Effective hole mass and volume per atom for a set of crystals that contain oxygen

Below are effective hole mass and volume per atom of 14 crystals that contain oxygen, calculated with AM05 using VASP. Only the mean atomic mass is not calculated. It is fixed by the formula. Such calculations leave open whether all of these crystals can be made, since some exist only on paper.

```
crystal,structure,hole mass (mₑ),mean atomic mass (u),volume per atom (Å³)
HfTiO4,Pmc2_1,2.945,48.39,18.416
ZrHfTi2O8,Cmm2,2.453,41.12,11.453
LuYV2O8,I-4,2.094,41.15,11.533
NaNb2HO6,R3,2.080,30.58,11.988
YAlIn2O6,R3,1.977,44.15,12.032
BaZrAl2O6,P4/mmm,1.890,37.85,10.407
YNbO4,P-4m2,1.386,40.97,11.300
CaZrTiPbO6,I-4,1.334,48.24,12.535
LuScAl2O6,I-42m,1.042,36.99,9.503
SrZrAl2O6,P4/mmm,0.783,32.88,10.008
CaZrAl2O6,P4/mmm,0.768,28.13,9.731
LuYAl2O6,P4/mmm,0.728,41.38,9.866
NbInPb2O6,Amm2,0.714,71.81,14.483
TiSnPb2O6,P4/mmm,0.471,67.70,12.786
```

At the top of the range in effective hole mass stands HfTiO4 with 2.945 mₑ. At the bottom stands TiSnPb2O6 with 0.471 mₑ. No clear trend links volume per atom to effective hole mass in this set. The mean effective hole mass is 0.840 mₑ among the 3 crystals that contain lead and 1.650 mₑ among the others.